The table lists lattice parameter b and lattice parameter a for 6 crystals of space group Cmm2 that contain nickel, calculated with PBE in VASP 6.6.1. Calculations like these leave open whether each crystal can be made. A few have never existed outside of paper.

| crystal | b (Å) | a (Å) |
|---|---|---|
| MnFe2Co8Ni | 10.63 | 3.54 |
| Ni3Pt5 | 7.62 | 5.45 |
| Ni3Pd5 | 7.50 | 5.43 |
| PrTl6Ni2Cu4 | 9.64 | 5.60 |
| SrCaZn5Ni5 | 9.07 | 5.32 |
| Ni3Rh5 | 7.44 | 5.32 |

Of all entries, MnFe2Co8Ni has the largest lattice parameter b at 10.63 Å, while Ni3Rh5 has the smallest at 7.44 Å. Knowing the lattice parameter b of a crystal here says little about its lattice parameter a.